### Computed density, lattice parameter c and formation energy of selected crystals of space group P3 that contain nitrogen

The density, lattice parameter c and formation energy shown for the following 6 crystals of space group P3 that contain nitrogen were obtained by calculation, with SevenNet-l3i5 as the method and SevenNet as the code. The mean atomic mass is not a result of the calculations. It follows directly from the formula.

| crystal | density (g/cm³) | c (Å) | mean atomic mass (u) | formation energy (eV/atom) |
|---|---|---|---|---|
| Ta3W3C2N | 16.0 | 4.87 | 125.8 | -0.338 |
| Hf3Ta3C2N | 13.7 | 5.11 | 124.0 | -0.759 |
| Ta3Mo3C2N | 12.2 | 4.84 | 96.5 | -0.437 |
| Ta2NbN3 | 11.8 | 5.85 | 82.8 | -1.163 |
| Ta3Nb3C2N | 11.3 | 5.00 | 95.5 | -0.664 |
| Ta3V3C2N | 10.9 | 4.72 | 81.5 | -0.618 |

In most cases, a crystal whose formation energy is higher has a smaller lattice parameter c. For Ta3W3C2N and Ta3V3C2N, the relation is reversed. The formation energy of Ta3W3C2N is higher (-0.338 eV/atom against -0.618 eV/atom), but its lattice parameter c is larger (4.87 Å against 4.72 Å). Among these crystals, Ta2NbN3 has the largest lattice parameter c (5.85 Å) and Ta3V3C2N the smallest (4.72 Å).